**The bulk modulus and mean nearest-neighbour distance of crystals of space group R-3m that contain oxygen**

For this report I calculated the bulk modulus and mean nearest-neighbour distance of 17 crystals of space group R-3m that contain oxygen, using PBEsol in VASP, and the results are gathered in the table below.

| crystal | bulk modulus (GPa) | mean nearest-neighbour distance (Å) |
|---|---|---|
| Sr3V2O8 | 92 | 1.883 |
| Ti2CO | 239 | 2.111 |
| V2O3 | 83 | 1.761 |
| Cu3AgO2 | 89 | 1.887 |
| BaHgO2 | 52 | 2.149 |
| Cu3AuO2 | 126 | 1.869 |
| GaInCu2O4 | 145 | 1.899 |
| CeSnO4 | 195 | 2.243 |
| Sn2SO3 | 78 | 2.183 |
| Cs2HgS2O6 | 36 | 1.908 |
| Cs2CdS2O6 | 36 | 1.898 |
| Li2TaCo3O8 | 149 | 1.907 |
| AlGa3Ag4O8 | 160 | 1.985 |
| Sc3Zn2GaO8 | 165 | 2.018 |
| MgZnO2 | 173 | 2.111 |
| KGaO2 | 119 | 2.194 |
| NaTlO2 | 84 | 2.344 |

V2O3 and NaTlO2 have almost the same bulk modulus (83 GPa and 84 GPa), but their mean nearest-neighbour distance differs clearly, at 1.761 Å and 2.344 Å. No clear trend links the mean nearest-neighbour distance to the bulk modulus in this set of results. Averaged over the 3 crystals that contain sulfur, the bulk modulus is 50 GPa, compared with 134 GPa for the rest. Whether each of these crystals can be made is not something this type of calculation can show, and some of them exist only on paper.